## Table of density and volume per atom for crystals that contain gallium

Below are 15 crystals that contain gallium with their density and volume per atom. The values come from calculations with MACE-MPA-0, run in MACE 0.3.16. The mean atomic mass comes from the chemical formula, not from the calculations.

| crystal | density (g/cm³) | volume per atom (Å³) | mean atomic mass (u) |
|---|---|---|---|
| GaMo4Se8 (F-43m) | 6.602 | 21.00 | 83 |
| GaCu4Ag2Sn (Amm2) | 8.979 | 15.22 | 82 |
| Ga4AsP3 (Amm2) | 4.306 | 21.53 | 56 |
| CaGa3Si (I4mm) | 4.475 | 20.58 | 55 |
| GaIn3O6 (R3) | 6.867 | 12.34 | 51 |
| AlGa3P4 (P3m1) | 3.565 | 20.96 | 45 |
| YGa4N5 (C2/m) | 6.569 | 11.07 | 44 |
| YScGa2N4 (P-42m) | 4.850 | 14.09 | 41 |
| YAlGa2N4 (Pm) | 4.998 | 12.93 | 39 |
| ScAl2GaS6 (R3) | 3.201 | 18.72 | 36 |
| GaAsO4 (P3_121) | 3.813 | 15.14 | 35 |
| Sc2Al2GaInN6 (C2) | 5.432 | 10.51 | 34 |
| ScGaSiGeO7 (P1) | 4.225 | 11.70 | 30 |
| MgZnAl3GaO8 (R3m) | 4.370 | 10.00 | 26 |
| Al2GaB3N6 (P3m1) | 3.942 | 8.43 | 20 |

Of these crystals, Ga4AsP3 has the largest volume per atom, at 21.53 Å³. Al2GaB3N6 has the smallest volume per atom, at 8.43 Å³. Where the mean atomic mass is higher, the volume per atom is mostly larger as well. GaIn3O6 and ScAl2GaS6 go against this. The mean atomic mass of GaIn3O6 is higher, 51 u against 36 u. Yet its volume per atom is smaller, 12.34 Å³ against 18.72 Å³. The mean atomic mass of GaMo4Se8 (83 u) is close to that of GaCu4Ag2Sn (82 u). The volume per atom, though, is 21.00 Å³ for GaMo4Se8 and 15.22 Å³ for GaCu4Ag2Sn. Of these crystals, 5 contain nitrogen. Their mean volume per atom is 11.41 Å³, against 16.72 Å³ for the others.